I calculated the band gaps of 7 crystals that contain aluminium with optB88-vdW, using VASP, and collected the results in the following table. Before these calculations, all structures had been relaxed with LDA. No calculation was needed for the mean atomic mass, as it was obtained from the formula of each crystal.

```
crystal             mean atomic mass (u)  band gap (eV)
NbAlSiGeO8 (I-4m2)                    29            3.5
AlGa2N3 (P3m1)                        35            2.6
AlAs (wurtzite)                       51            1.8
GaAl3As4 (Cm)                         56            1.1
GaAlAs2 (Cm)                          62            1.0
Ga3AlAs4 (Cm)                         67            0.7
AlRu (P2_13)                          64            0.0
```

When the crystals were compared, those with a higher mean atomic mass mostly had a smaller band gap. An exception to this was Ga3AlAs4: its mean atomic mass (67 u) was higher than that of AlRu (64 u), but its band gap (0.7 eV) was larger than that of AlRu (0.0 eV). Of all the crystals in the table, NbAlSiGeO8 had the largest band gap (3.5 eV), and AlRu had the smallest band gap (0.0 eV).